The table lists 11 crystals that contain calcium with their effective hole mass and minimum direct gap, calculated with PBE in GPAW. The crystal structures had been relaxed beforehand with PBEsol. The mean atomic mass requires no calculation beyond the formula.

```
crystal,structure,mean atomic mass (u),hole mass (mₑ),minimum direct gap (eV)
CaY2Se4,spinel,76.3,0.68,2.1
Ca4As2O,I4/mmm,46.6,0.34,1.4
CaCS3,R-3c,29.7,1.24,1.7
CaZnSe2,P3m1,65.8,0.66,1.5
CaSe,rock salt,59.5,0.39,3.0
CaPbS2,R-3m,77.8,0.32,1.7
SrCaTi2O6,Amm2,31.9,1.25,2.5
CaSi6N8,Imm2,21.4,1.54,3.6
CaLuScTe2Se2,P2/m,96.2,0.27,0.5
Ca3HgO4,P4/mmm,48.1,0.61,1.1
CaScBiTe2Se2,P2/m,101.0,0.39,0.8
```

Effective hole mass: maximum for CaSi6N8 (1.54 mₑ), minimum for CaLuScTe2Se2 (0.27 mₑ). The mean atomic mass and the effective hole mass tend to move in opposite directions. CaY2Se4 and Ca4As2O run against this. CaY2Se4 has the higher mean atomic mass (76.3 u against 46.6 u), but its effective hole mass, 0.68 mₑ, is larger than the 0.34 mₑ of Ca4As2O. A further exception is found for CaScBiTe2Se2 and CaPbS2: CaScBiTe2Se2 has the higher mean atomic mass (101.0 u against 77.8 u), yet its effective hole mass is larger than that of CaPbS2 (0.39 mₑ against 0.32 mₑ). Split by whether they contain selenium, the crystals give mean effective hole masses of 0.48 mₑ (5 crystals) and 0.88 mₑ (the rest).